Formation energy and mean nearest-neighbour distance calculated for crystals that contain boron

Calculations with MACE-MPA-0 in MACE 0.3.16 provided the formation energy and mean nearest-neighbour distance of the 9 crystals that contain boron listed here.

```
crystal   structure  formation energy (eV/atom)  mean nearest-neighbour distance (Å)
In2BAs3        P3m1                       0.146                                2.401
TaWB2          R-3m                      -0.445                                2.255
SrB2         P6/mmm                       0.165                                2.238
YSc3B8       P6/mmm                      -0.762                                2.050
FeNiB2         P2/c                      -0.282                                1.943
CrMoB4       P6/mmm                      -0.313                                1.942
LaNiBN       P4/nmm                      -0.995                                1.909
ScGa2BN4         Cm                      -0.670                                1.775
HfCdB2O6        R-3                      -2.692                                1.555
```

- The formation energy ranges from -2.692 eV/atom for HfCdB2O6 to 0.165 eV/atom for SrB2.
- In general, the mean nearest-neighbour distance is larger where the formation energy is higher.
- FeNiB2 and TaWB2 run against this tendency. The formation energy is -0.282 eV/atom for FeNiB2 and -0.445 eV/atom for TaWB2, but the mean nearest-neighbour distance of FeNiB2, 1.943 Å, is smaller than that of TaWB2, 2.255 Å.